## Calculated effective electron mass and band gap of crystals of three elements

The table that follows reports the effective electron mass and band gap of 13 crystals of three elements, each calculated with PBE+D3(BJ) in VASP 6.6.1.

```
crystal           electron mass (mₑ)  band gap (eV)
CaGeF4 (P4/nmm)                0.783          4.207
InClO (Pmmn)                   0.326          2.356
PIF4 (P4/nmm)                  0.474          1.939
Al3B5N8 (Imm2)                 0.583          1.648
Hg2PbI6 (R3m)                  0.475          1.114
K2GeBr6 (P2_1/c)               0.513          0.912
W4TeS7 (Cm)                    0.538          0.906
W4Se7S (R3m)                   0.493          0.896
GeSnS4 (P2/m)                  0.509          0.833
ScSbSe3 (R3m)                  0.763          0.720
HfSnI8 (P2)                    1.124          0.507
HfSn3S8 (C2/m)                 0.464          0.457
Bi2Te2Se (R3m)                 0.102          0.371
```

The effective electron mass ranges from 0.102 mₑ for Bi2Te2Se up to 1.124 mₑ for HfSnI8. Across these crystals, knowing the effective electron mass says little about the band gap.